**Mean nearest-neighbour distance and Young's modulus for a set of crystals that contain cadmium**

Below are the mean nearest-neighbour distance and Young's modulus for 19 crystals that contain cadmium, calculated with MACE-MPA-0 as implemented in MACE 0.3.16.

| crystal | mean nearest-neighbour distance (Å) | Young's modulus (GPa) |
|---|---|---|
| ZrCdB2O6 (R-3) | 1.56 | 139 |
| Ce2CdPt2Pb (Cm) | 2.85 | 60 |
| MgAl3GaCdO8 (R3m) | 1.96 | 188 |
| CdSe (zinc blende) | 2.70 | 34 |
| Mg2ZnCdO4 (I4/mmm) | 2.17 | 179 |
| AlInCdO4 (R3m) | 2.02 | 115 |
| Cs2Cd2I5Br (I4/mmm) | 3.21 | 22 |
| MgCd2CoO4 (P3m1) | 2.05 | 73 |
| HfCdO3 (R32) | 2.13 | 99 |
| BaCd2SbP (P3m1) | 2.89 | 54 |
| MgCd4O5 (R-3m) | 2.32 | 129 |
| AlGaIn2Cd2O8 (R3m) | 2.04 | 110 |
| CdTe (wurtzite) | 2.88 | 31 |
| Zn2CdCoO4 (Pm) | 2.02 | 85 |
| Nb3Cd (Pm-3n) | 2.72 | 134 |
| ScIn3Cd2O8 (R-3m) | 2.18 | 121 |
| Cd4HgS5 (R3m) | 2.57 | 40 |
| MnCd3S4 (Pmm2) | 2.50 | 41 |
| CdHg2S3 (P3m1) | 2.59 | 40 |

The mean nearest-neighbour distance spans from 1.56 Å for ZrCdB2O6 up to 3.21 Å for Cs2Cd2I5Br. As a rough rule in this table, the mean nearest-neighbour distance is smaller for crystals whose Young's modulus is higher, although not every pair follows it. The trend breaks for Nb3Cd relative to MgCd2CoO4, where a higher Young's modulus (134 GPa rather than 73 GPa) comes with a mean nearest-neighbour distance that is larger, namely 2.72 Å rather than 2.05 Å. Likewise, the Young's modulus of MgCd4O5 is higher than that of Zn2CdCoO4 (129 GPa compared with 85 GPa), although its mean nearest-neighbour distance (2.32 Å) is larger than the 2.02 Å found for Zn2CdCoO4.